## Computed work function, density of states near the Fermi level and net spin moment per atom across films with (110) faces that contain oxygen

Here are 6 films with (110) faces that contain oxygen with their work function, density of states near the Fermi level and net spin moment per atom, all calculated with PBE in GPAW.

```
crystal       crystal structure                     film  work function (eV)  DOS within 0.2 eV of the Fermi level (states/eV per atom)  net moment per atom (μB)
FeSbO4(110)              I4_1md                    4.7 Å               6.533                                                       0.20                     0.820
Zn2CuO3(110)                  –  10 Å, Cu at the surface               5.751                                                       0.33                     0.129
Mn2CdO3(110)                  –   9 Å, Cd at the surface               4.382                                                       0.55                     1.428
Mn2CoO3(110)                  –   9 Å, Co at the surface               4.056                                                       0.60                     1.873
Mn2FeO3(110)                  –   9 Å, Fe at the surface               3.749                                                       0.78                     2.097
MnO(110)              rock salt                    4.7 Å               3.388                                                       0.61                     2.306
```

Of all the crystals here, MnO(110) comes out with the largest net spin moment per atom (2.306 μB), while Zn2CuO3(110) has the smallest (0.129 μB). The work function and the net spin moment per atom mostly run against each other. A larger work function usually comes with a smaller net spin moment per atom. Against this tendency, FeSbO4(110) has a larger work function than Zn2CuO3(110) (6.533 eV against 5.751 eV) and yet a larger net spin moment per atom (0.820 μB against 0.129 μB).